# Crystals that contain hafnium: formation energy, density and Young's modulus

What follows is a table of formation energy, density and Young's modulus for 11 crystals that contain hafnium, computed with PET-OMat-S+D3(BJ) in UPET 0.3.1.

```
crystal	structure	formation energy (eV/atom)	density (g/cm³)	Young's modulus (GPa)
ZrHfNi2Sn2	R3m	-0.7017	9.341	199.50
ZrHf2TiS8	P2/m	-1.6109	5.001	72.74
Hf3SeS5	P3m1	-1.6448	6.508	70.52
HfPtS4	P3m1	-1.0784	6.910	68.55
HfSeS	Cm	-1.5204	6.960	68.19
ZrHf2SeS5	Cm	-1.6353	5.734	67.51
Hf2Se3S	Cm	-1.4301	7.313	65.59
ZrHfS4	P3m1	-1.6838	5.029	62.46
HfTiCl8	P2	-1.9924	3.236	15.92
HfSnCl8	P2	-1.6792	3.501	15.44
HfVCl8	P2	-1.7588	3.307	14.04
```

Of the crystals in the table, ZrHfNi2Sn2 has the highest Young's modulus (199.50 GPa) and HfVCl8 the lowest Young's modulus (14.04 GPa). There is a tendency for a higher Young's modulus to go with a higher formation energy. It is a tendency, not a strict rule. An example that does not fit is Hf3SeS5, whose Young's modulus of 70.52 GPa is higher than the 65.59 GPa of Hf2Se3S, while its formation energy, at -1.6448 eV/atom, is lower than the -1.4301 eV/atom of Hf2Se3S. Averaged over the 3 crystals that contain chlorine, the Young's modulus is 15.13 GPa. For the remaining crystals the mean is 84.38 GPa.